Density, elastic constant C13 and Debye temperature across crystals of space group P3m1

The table lists density, elastic constant C13 and Debye temperature for 14 crystals of space group P3m1, calculated at the PET-MAD-S 1.6 level with UPET 0.3.1.

```
crystal,density (g/cm³),C13 (GPa),elastic Debye temperature (K)
GaIn2Sb3,5.571,24.52,210.5
HgCdTe2,6.661,24.55,146.7
AlInBiAs,5.836,24.75,213.6
Cd2HgTe2S,6.181,29.88,156.4
In3SbAsP,5.364,31.99,228.4
In6SbAs3P2,5.333,32.35,239.1
Al3AsP2,2.830,36.31,474.6
Ga2InP3,4.361,36.37,364.4
In6AsP5,4.862,36.98,272.4
Cd4TeS3,5.077,39.18,194.5
Zn8Se3S5,4.603,39.97,319.5
Al3P2N,2.571,56.17,594.7
TiAl2Rh,5.537,78.81,450.7
YScGaN3,5.803,87.05,557.0
```

Debye temperature and elastic constant C13 tend to increase together across the table. Counter to this, the elastic constant C13 of In6SbAs3P2 (32.35 GPa) is lower than that of Cd4TeS3 (39.18 GPa), although In6SbAs3P2 has the higher Debye temperature (239.1 K against 194.5 K). The trend also fails for Al3AsP2 versus Zn8Se3S5, where the higher Debye temperature of Al3AsP2 (474.6 K vs. 319.5 K) is accompanied by a lower elastic constant C13 (36.31 GPa vs. 39.97 GPa). Crystals that contain indium (6 in total) average 31.16 GPa in elastic constant C13, the others 48.99 GPa. Among these crystals, YScGaN3 shows the highest elastic constant C13 and GaIn2Sb3 the lowest, with 87.05 GPa and 24.52 GPa.

These calculations leave open whether all crystals can be made, and some are known only on paper.